**Calculated change in volume per atom, substitution energy and distance to the site's neighbours for a set of tin-doped crystals**

The change in volume per atom, substitution energy and distance to the site's neighbours shown below for 10 tin-doped crystals were calculated with PET-OMat-S, with every run done in UPET.

```
crystal,crystal structure,defect,change in volume (%),substitution energy (eV),mean distance to neighbours (Å)
MnZnS2,P3m1,"Sn-doped, cell of 36 atoms",1.95,1.06,2.71
LaYAl2O6,R32,"Sn-doped, cell of 40 atoms",2.97,5.47,2.06
GaInS3,Cm,"Sn-doped, cell of 30 atoms",1.22,0.83,2.43
Al8SbAs7,C2,"Sn-doped, cell of 32 atoms",1.38,1.07,2.69
AlAgTe2,R3m,"Sn-doped, cell of 28 atoms",1.70,0.09,3.10
BeTe,zinc blende,"Sn-doped, cell of 54 atoms",0.10,3.29,2.48
InAlN2,P3m1,"Sn-doped, cell of 36 atoms",2.05,3.04,2.14
Ta2Nb4C3,Cm,"Sn-doped, cell of 27 atoms",0.68,2.93,2.45
AlGaSbP,R3m,"Sn-doped, cell of 28 atoms",1.90,0.79,2.72
Al3CoNi2,P-3m1,"Sn-doped, cell of 36 atoms",1.83,1.62,2.59
```

In this set, a higher substitution energy generally comes with a smaller distance to the site's neighbours, although the relation is not strict. Sn-doped Al3CoNi2 goes against the trend when set beside Sn-doped GaInS3. Its substitution energy is higher, 1.62 eV against 0.83 eV, while its distance to the site's neighbours is larger, 2.59 Å against 2.43 Å. The largest distance to the site's neighbours in the table, 3.10 Å, is found for Sn-doped AlAgTe2. At the other end, Sn-doped LaYAl2O6 has the smallest distance to the site's neighbours, 2.06 Å.